For 8 elemental crystals we have calculated the Fermi velocity, bulk modulus, elastic constant C11 and Poisson's ratio with optB86b-vdW, and the runs were done in VASP. The results are tabulated below.

```
crystal,structure,mean Fermi velocity (×10⁵ m/s),bulk modulus (GPa),C11 (GPa),Poisson's ratio
Os,hcp,7.804,420.58,760,0.239
Ni,fcc,2.767,211.26,294,0.298
Na,bcc,10.715,7.63,9,0.342
Cu,fcc,11.087,150.49,187,0.340
Au,fcc,13.346,158.94,175,0.435
Ru,fcc,6.827,327.74,494,0.258
W,bcc,8.248,322.21,544,0.297
Ag,fcc,14.101,107.56,130,0.365
```

The highest Fermi velocity in the table belongs to Ag (14.101 ×10⁵ m/s), and the lowest to Ni (2.767 ×10⁵ m/s). On the whole, crystals with a higher Poisson's ratio also have a higher Fermi velocity. The tendency is not without exceptions. It does not hold for Ni against Os: Poisson's ratio 0.298 against 0.239, but Fermi velocity 2.767 ×10⁵ m/s against 7.804 ×10⁵ m/s, so the Fermi velocity of Ni is lower. Nearly matching Poisson's ratio values, 0.298 for Ni and 0.297 for W, sit alongside a clear difference in Fermi velocity, 2.767 ×10⁵ m/s against 8.248 ×10⁵ m/s.